In this section we look at 6 crystals that contain neodymium, whose net spin moments per atom were calculated with LDA (VWN) in FLEUR and are given in the table below. Before these calculations were made, the crystal structures had been relaxed with a different method, PBE. We should add that the mean atomic mass does not come from the calculations, since it is fixed by the chemical formula alone.

| crystal | mean atomic mass (u) | net moment per atom (μB) |
|---|---|---|
| NdTe (rock salt) | 135.92 | 1.90 |
| NdY (R-3m) | 116.57 | 2.05 |
| NdSe (rock salt) | 111.61 | 1.87 |
| NdS (rock salt) | 88.15 | 1.83 |
| NdO (rock salt) | 80.12 | 1.79 |
| NdHS (P4/nmm) | 59.10 | 1.01 |

In most cases, a crystal with a higher mean atomic mass also has a larger net spin moment per atom, though this should be read as a tendency rather than a strict rule. Looking closely, NdTe and NdY do not fit the pattern. The mean atomic mass is 135.92 u for NdTe and 116.57 u for NdY, while the net spin moment per atom is 1.90 μB for NdTe and 2.05 μB for NdY, so the net spin moment per atom of NdTe is smaller. The net spin moment per atom is largest for NdY, where it reaches 2.05 μB, and smallest for NdHS, where it comes to 1.01 μB.